For 6 crystals of space group Cmc2_1 that contain nitrogen, the table shows band gaps. These are results of r2SCAN calculations run in Quantum ESPRESSO. The structures used here were relaxed in advance at the PBEsol level. Mean atomic mass is not a calculated result. It follows from the formula.

\begin{tabular}{lrr}
\hline
crystal & band gap (eV) & mean atomic mass (u) \\
\hline
YAl2N3 & 2.76 & 31 \\
Ti2N2O & 2.54 & 28 \\
NaSi2N3 & 4.82 & 20 \\
Si2N2O & 5.45 & 20 \\
Al2BN3 & 5.23 & 18 \\
AlB2N3 & 5.51 & 15 \\
\hline
\end{tabular}

The smallest band gap is that of Ti2N2O, 2.54 eV. The largest is that of AlB2N3, 5.51 eV. Crystals with a higher mean atomic mass mostly have a smaller band gap. YAl2N3 and Ti2N2O are an exception. The mean atomic mass of YAl2N3, 31 u, exceeds that of Ti2N2O, 28 u, yet the band gap of YAl2N3 is larger: 2.76 eV against 2.54 eV.